**Crystals of space group Amm2, calculated density, lattice parameter b, shear modulus and lattice parameter c**

The table below lists the density, lattice parameter b, shear modulus and lattice parameter c of 7 crystals of space group Amm2, calculated at the r2SCAN level with GPAW.

| crystal | density (g/cm³) | b (Å) | shear modulus (GPa) | c (Å) |
|---|---|---|---|---|
| ZnCd3Te3S | 5.523 | 8.9277 | 16 | 12.4995 |
| Ga2In2AsP3 | 4.721 | 8.0818 | 41 | 11.5383 |
| Mg3ZnTeSe2S | 3.625 | 8.4287 | 19 | 11.8477 |
| AlB3Sb4 | 5.447 | 7.8023 | 62 | 11.0765 |
| Si3Ge5 | 4.027 | 9.6445 | 46 | 9.6910 |
| AlB3As4 | 4.642 | 7.1505 | 87 | 10.1737 |
| Al2Ga2AsP3 | 3.547 | 7.8273 | 51 | 11.0476 |

For shear modulus, the extremes are AlB3As4 at 87 GPa and ZnCd3Te3S at 16 GPa, the former being the highest and the latter the lowest in the table. A higher shear modulus tends to go with a smaller lattice parameter b, although not in every case. Si3Ge5 and Mg3ZnTeSe2S are an exception: the shear modulus of Si3Ge5 is higher (46 GPa against 19 GPa), but its lattice parameter b of 9.6445 Å is larger than that of Mg3ZnTeSe2S (8.4287 Å).